Mean nearest-neighbour distance, lattice parameter c, density of states near the Fermi level and formation energy of crystals with the rutile structure

The table lists the mean nearest-neighbour distance, lattice parameter c, density of states near the Fermi level and formation energy of 6 crystals with the rutile structure, calculated with LDA in VASP.

```
crystal  mean nearest-neighbour distance (Å)  c (Å)  DOS within 0.2 eV of the Fermi level (states/eV per atom)  formation energy (eV/atom)
IrSe2                                   2.43   3.89                                                       1.08                      -0.079
RuSe2                                   2.41   3.81                                                       0.47                      -0.175
IrS2                                    2.30   3.68                                                       0.92                      -0.365
IrO2                                    1.95   3.15                                                       0.46                      -1.197
Ti2N                                    2.04   2.98                                                       0.47                      -1.636
CuH2                                    1.67   2.39                                                       0.16                       0.131
```

Of the crystals in the table, IrSe2 has the largest mean nearest-neighbour distance at 2.43 Å, and CuH2 has the smallest, at 1.67 Å. On the whole, the mean nearest-neighbour distance and the lattice parameter c rise together: where the mean nearest-neighbour distance is larger, the lattice parameter c is mostly larger too. One counterexample is Ti2N, whose mean nearest-neighbour distance of 2.04 Å is larger than that of IrO2 (1.95 Å), although its lattice parameter c, 2.98 Å, is smaller than the 3.15 Å of IrO2. The series IrO2 1.95 Å, IrS2 2.30 Å, IrSe2 2.43 Å differs only in one element, taken from successive rows of the same group. The mean nearest-neighbour distance rises with each step.